## Table of gap between filled and empty levels, maximum shift of a host atom and defect formation energy for point defects in crystals that contain oxygen

The table below lists 9 point defects in crystals that contain oxygen. For each crystal it gives the gap between filled and empty levels, maximum shift of a host atom and defect formation energy. All values were calculated with LDA in the unnamed code.

<table>
<tr><th>crystal</th><th>crystal structure</th><th>defect</th><th>gap between filled and empty levels (eV)</th><th>max. shift of a host atom (Å)</th><th>defect formation energy (eV)</th></tr>
<tr><td>CeO2</td><td>I4_1/amd</td><td>F interstitial, cell of 31 atoms</td><td>0.000</td><td>0.483</td><td>-1.209</td></tr>
<tr><td>Hf3Ti3N4O6</td><td>Amm2</td><td>Hf-on-Ti antisite (next to 3 N and 3 O), cell of 48 atoms</td><td>1.972</td><td>0.117</td><td>-0.967</td></tr>
<tr><td>La3YO6</td><td>Cm</td><td>Y-on-La antisite (site 2 of 3), cell of 30 atoms</td><td>3.777</td><td>0.130</td><td>-0.332</td></tr>
<tr><td>YBiTeO2</td><td>I4mm</td><td>Bi vacancy, cell of 24 atoms</td><td>0.000</td><td>0.207</td><td>3.362</td></tr>
<tr><td>BaSrTiSnO6</td><td>Pmm2</td><td>O vacancy (next to 1 Ti), cell of 29 atoms</td><td>0.000</td><td>0.270</td><td>6.509</td></tr>
<tr><td>Be5CdO6</td><td>Cm</td><td>Be vacancy (site 3 of 5), cell of 35 atoms</td><td>0.000</td><td>0.637</td><td>8.351</td></tr>
<tr><td>Sr2HfSnO6</td><td>C2/m</td><td>Sr vacancy, cell of 29 atoms</td><td>0.000</td><td>0.301</td><td>9.735</td></tr>
<tr><td>AlGaO3</td><td>R3c</td><td>Al vacancy, cell of 39 atoms</td><td>0.000</td><td>0.242</td><td>13.073</td></tr>
<tr><td>La2O3</td><td>C2/m</td><td>La interstitial, −2.4% biaxial strain in the (10-10) plane, cell of 31 atoms</td><td>0.000</td><td>0.229</td><td>14.071</td></tr>
</table>

A pattern appears when we sort by gap between filled and empty levels. As the gap between filled and empty levels becomes larger, the maximum shift of a host atom mostly becomes smaller. Some crystals may break the pattern. Here is one exception. The gap between filled and empty levels of the Y-on-La antisite in La3YO6 is 3.777 eV, and that of the Hf-on-Ti antisite in Hf3Ti3N4O6 is 1.972 eV. So the Y-on-La antisite in La3YO6 has the larger gap between filled and empty levels. But the maximum shift of a host atom of the Y-on-La antisite in La3YO6 is larger: 0.130 Å, compared with 0.117 Å for the Hf-on-Ti antisite in Hf3Ti3N4O6. Which crystal has the largest maximum shift of a host atom? The answer is the Be vacancy in Be5CdO6, with 0.637 Å. The smallest maximum shift of a host atom is found for the Hf-on-Ti antisite in Hf3Ti3N4O6, with 0.117 Å. Two points about the defects. They carry no charge. Their energies are for atoms exchanged with the pure elements.